## Calculated minimum direct gap, surface energy and ionisation energy of films that contain lithium

The minimum direct gap, surface energy and ionisation energy below were calculated for 10 films that contain lithium with r2SCAN, using the unnamed plane-wave code.

```
crystal	crystal structure	film	minimum direct gap (eV)	surface energy (J/m²)	ionisation energy (eV)
Li2ClF(110)	P4/mmm	21.2 Å	7.17	-0.3	7.87
LiF(110)	rock salt	10.1 Å	6.95	0.9	7.56
Li2TiF6(001)	P4_2/mnm	9.1 Å	5.24	0.3	8.85
LiAlO2(11-20)	R-3m	8.4 Å	4.24	2.3	6.09
LiSiNO(100)	Pca2_1	5.2 Å	4.03	1.5	6.05
Na5LiC6(010)	Imm2	18.2 Å	3.64	0.5	4.90
Li3Al2GaO6(010)	C2/m	4.3 Å	3.07	2.4	5.66
LiCuBrCl(11-20)	P3m1	5.8 Å	2.89	0.1	5.44
LiCuS(11-20)	P6_3/mmc	3.9 Å	2.72	0.5	4.20
Li5NCl2(11-20)	R-3m	5.4 Å	1.98	0.5	3.22
```

The highest surface energy belongs to Li3Al2GaO6(010) (2.4 J/m²), the lowest to Li2ClF(110) (-0.3 J/m²). The surface energy does not follow the minimum direct gap in any clear way.